## A survey of effective hole mass and band gap in crystals of four elements

Calculations with PBEsol in GPAW supplied the effective hole mass and band gap for the 16 crystals of four elements listed here. The atomic positions and cell shapes come from a prior relaxation at the PBE level. The mean atomic mass in the table is not a result of the calculations. It follows directly from the chemical formula.

```
crystal      structure  mean atomic mass (u)  hole mass (mₑ)  band gap (eV)
Zr2HfTiS8        P-4m2                 55.44           0.273          0.299
BaSrMg4Bi4       P-3m1                115.81           0.089          0.423
B6AsP2N3          P31m                 20.31           0.395          0.453
Zn3CdTe2Se2       Cmm2                 90.21           0.157          0.554
HfTiSi8C10          Cm                 28.56           0.810          0.942
Mg4Zn4Te7Se         Pm                 83.18           0.307          1.037
Li2NbBiO6          R-3                 41.18           2.158          1.291
Li3PSe2S2         Fmm2                 34.23           1.520          1.773
CsLiPb2Cl6      P4/mmm                 76.70           0.223          2.067
Si2GeSnO8         P2/m                 31.29           1.351          2.084
ZrHfSnO6          P3m1                 53.82           0.983          2.408
Rb3BiSbCl9        P3m1                 64.73           1.150          2.656
GeSnPb2Cl8          Pm                 74.11           2.333          2.775
ScNbSi2O8        I-4m2                 26.84           2.482          2.809
ScBBi2O6            R3                 56.97           1.375          2.858
Li2TiWO6            R3                 34.16           1.881          2.886
```

Broadly speaking, band gap and effective hole mass increase together in this table. The trend fails for Rb3BiSbCl9 against Li2NbBiO6: Rb3BiSbCl9 leads in band gap (2.656 eV against 1.291 eV), but its effective hole mass is smaller (1.150 mₑ against 2.158 mₑ).

Although their band gaps are almost equal (2.067 eV for CsLiPb2Cl6, 2.084 eV for Si2GeSnO8), the two differ markedly in effective hole mass, at 0.223 mₑ and 1.351 mₑ. Those 6 crystals that contain oxygen average 1.705 mₑ in effective hole mass, while the remaining ones average 0.726 mₑ. The spread in effective hole mass is bounded by BaSrMg4Bi4, at 0.089 mₑ, and ScNbSi2O8, at 2.482 mₑ.